# Computed densities of states near the Fermi level in crystals of three elements

Below are 11 crystals of three elements. Their densities of states near the Fermi level come from PBE+D3 calculations run in CP2K. All structures used here come from an earlier relaxation with PBE+D3(BJ). The mean atomic mass is not a calculated result. It follows directly from the formula.

| crystal | DOS within 0.2 eV of the Fermi level (states/eV per atom) | mean atomic mass (u) |
|---|---|---|
| B4AsN3 (Imm2) | 0.050 | 20.02 |
| ZnCuCl4 (P-4m2) | 0.451 | 45.12 |
| Au2Hg2O5 (P-3m1) | 0.418 | 97.23 |
| Cd2Au2O5 (P-3m1) | 0.559 | 77.64 |
| B4SbN3 (Imm2) | 0.293 | 25.88 |
| InAuO2 (P4mm) | 0.601 | 85.95 |
| CuBiSe2 (Pmmn) | 0.220 | 107.62 |
| SiPbAs2 (R3m) | 0.151 | 96.28 |
| Hg2PBr (R3m) | 0.131 | 128.01 |
| AlAuI4 (R-3m) | 0.977 | 121.93 |
| LaCI (C2/m) | 0.267 | 92.61 |

There is no clear connection here between the density of states near the Fermi level and the mean atomic mass. The 4 crystals that contain gold have a mean density of states near the Fermi level of 0.639 states/eV per atom, the others one of 0.223 states/eV per atom. No crystal here has a density of states near the Fermi level above that of AlAuI4, which is 0.977 states/eV per atom, and none has one below that of B4AsN3, which is 0.050 states/eV per atom.